## Crystals of space group Pmmm: bulk modulus, Young's modulus and mean nearest-neighbour distance

The table below lists the bulk modulus, Young's modulus and mean nearest-neighbour distance of 11 crystals of space group Pmmm, all calculated with PBEsol in the unnamed plane-wave code.

| crystal | bulk modulus (GPa) | Young's modulus (GPa) | mean nearest-neighbour distance (Å) |
|---|---|---|---|
| TiTaAl2 | 143 | 183.39 | 2.795 |
| VNi4Mo | 248 | 269.73 | 2.486 |
| Ta3MoC4 | 346 | 538.98 | 2.199 |
| TiPtSi2 | 177 | 120.00 | 2.584 |
| Y3Sc4AlN8 | 192 | 330.67 | 2.231 |
| Y3Sc4InN8 | 189 | 315.00 | 2.314 |
| Cs2Pb2I3Br3 | 19 | 20.89 | 3.242 |
| Zr3NbO8 | 262 | 277.91 | 2.168 |
| Ta2NbAl12W | 141 | 252.31 | 2.695 |
| Mg3ZnO4 | 164 | 264.37 | 2.105 |
| Y3Sc4GaN8 | 191 | 310.99 | 2.260 |

Looking down the columns, crystals with a higher Young's modulus usually show a smaller mean nearest-neighbour distance. Compare Y3Sc4InN8 with Mg3ZnO4. Although Y3Sc4InN8 has the higher Young's modulus, 315.00 GPa against 264.37 GPa, its mean nearest-neighbour distance of 2.314 Å is larger than that of Mg3ZnO4, 2.105 Å.

If you sort by mean nearest-neighbour distance, Cs2Pb2I3Br3 comes out on top with 3.242 Å and Mg3ZnO4 at the bottom with 2.105 Å. In Y3Sc4AlN8 2.231 Å, Y3Sc4GaN8 2.260 Å, Y3Sc4InN8 2.314 Å, one element is replaced by heavier members of the same group, and each step gives a larger value of the mean nearest-neighbour distance.